For 7 crystals that contain hafnium, the band gaps were calculated with LDA in SIESTA and collected in the table below. The crystal structures had been relaxed beforehand with r2SCAN. The column of mean atomic masses was obtained from the formulas, not from the calculations.

```
crystal       structure  mean atomic mass (u)  band gap (eV)
CaHf2O5            Cmcm                  59.6            4.7
Sr2ZrHfO6          Pmm2                  54.1            3.3
Ba2SrHfTi2O9       Cmmm                  52.0            2.0
BaNaHfBiO6        F-43m                  64.4            1.2
Hf5Ge3PbC3         P3m1                 112.8            0.0
Hf2Ti2NbC5         Imm2                  60.6            0.0
Zr2Hf2CN3          P3m1                  74.2            0.0
```

- A larger band gap mostly went together with a lower mean atomic mass.
- Not every crystal followed this tendency. CaHf2O5, with a band gap of 4.7 eV, had a larger band gap than Ba2SrHfTi2O9 (2.0 eV), yet its mean atomic mass of 59.6 u was higher than the 52.0 u of Ba2SrHfTi2O9.
- The 4 crystals that contain oxygen had a mean band gap of 2.8 eV, the others a mean of 0.0 eV.

Calculations with LDA usually underestimate band gaps compared with measurement, so the values here were expected to be too small. These calculations gave no evidence on whether all the crystals can be made, and some are known only on paper.